The table below lists the band gap, mean nearest-neighbour distance and density of 13 crystals that contain oxygen, calculated with PBE in VASP 6.6.1.

```
crystal             band gap (eV)  mean nearest-neighbour distance (Å)  density (g/cm³)
Na5In3O4 (Cmmm)               0.0                               2.2835             4.07
MoBrO (F-43m)                 0.0                               2.2916             4.70
HfNbO4 (P2_1/m)               0.0                               2.0651             8.27
La2TiMnO6 (P4/mmm)            0.0                               2.1056             6.55
NiSbO3 (P4mm)                 0.0                               1.9790             6.58
SnO2 (Pa-3)                   0.6                               2.1133             7.22
Na6PbO5 (I4mm)                1.1                               2.2697             4.09
Na2ZnSnO4 (C2/m)              1.5                               2.1931             5.11
Y2Ti2O7 (Fd-3m)               2.8                               2.0338             4.88
NaLiO (P6_3/mmc)              2.9                               2.1391             2.33
SrZrO3 (Pnma)                 3.7                               2.1986             5.32
LaYTa2O8 (C2)                 4.0                               1.9874             7.46
ScClO (P4/nmm)                4.1                               2.3651             2.94
```

The table suggests that the density generally runs against the mean nearest-neighbour distance: crystals whose mean nearest-neighbour distance is larger mostly have a density that is lower. The tendency does not hold for MoBrO and NaLiO. With a larger mean nearest-neighbour distance (2.2916 Å against 2.1391 Å), MoBrO still has a higher density (4.70 g/cm³ against 2.33 g/cm³). A further exception appears when we compare HfNbO4 with NiSbO3. Although HfNbO4 has a larger mean nearest-neighbour distance than NiSbO3, 2.0651 Å as opposed to 1.9790 Å, its density is higher, at 8.27 g/cm³ compared with 6.58 g/cm³. In the table, ScClO has the largest mean nearest-neighbour distance and NiSbO3 the smallest, with values of 2.3651 Å and 1.9790 Å respectively.